The following table reports calculated minimum direct gap and effective electron mass for 10 crystals that contain yttrium, obtained with PBE in CP2K 2026.2. The structures entering the calculations were taken from an earlier relaxation with r2SCAN. The mean atomic mass is included for reference and is fixed by the formula, independent of the calculations.

```
crystal	minimum direct gap (eV)	mean atomic mass (u)	electron mass (mₑ)
YScAlN3 (Amm2)	0.412	33.8	0.30
YAlGa2N4 (R3m)	1.368	38.9	0.34
Y2Mg3Sb4 (P-43m)	1.419	82.0	0.39
LuY2ScO6 (I-42m)	1.725	49.4	0.42
Y2Mg3Bi4 (P-43m)	1.252	120.7	0.42
YAl3O6 (R3)	5.124	26.6	0.44
YScInN3 (Pm)	1.291	48.5	0.47
Y2ScAlO6 (P4/mmm)	2.420	34.6	0.49
LaYMgO4 (I4mm)	2.859	45.2	0.50
La2Y2Al2O9 (P3m1)	2.082	43.6	0.68
```

Among the crystals considered, La2Y2Al2O9 has the largest effective electron mass (0.68 mₑ), whereas YScAlN3 has the smallest effective electron mass (0.30 mₑ). For the majority of entries, a crystal whose effective electron mass is larger than that of another also has a larger minimum direct gap. This trend is not without exceptions. La2Y2Al2O9 has a larger effective electron mass than YAl3O6 (0.68 mₑ against 0.44 mₑ), yet its minimum direct gap is smaller (2.082 eV against 5.124 eV).

These results do not indicate whether each crystal can be prepared, and some of the structures exist only on paper.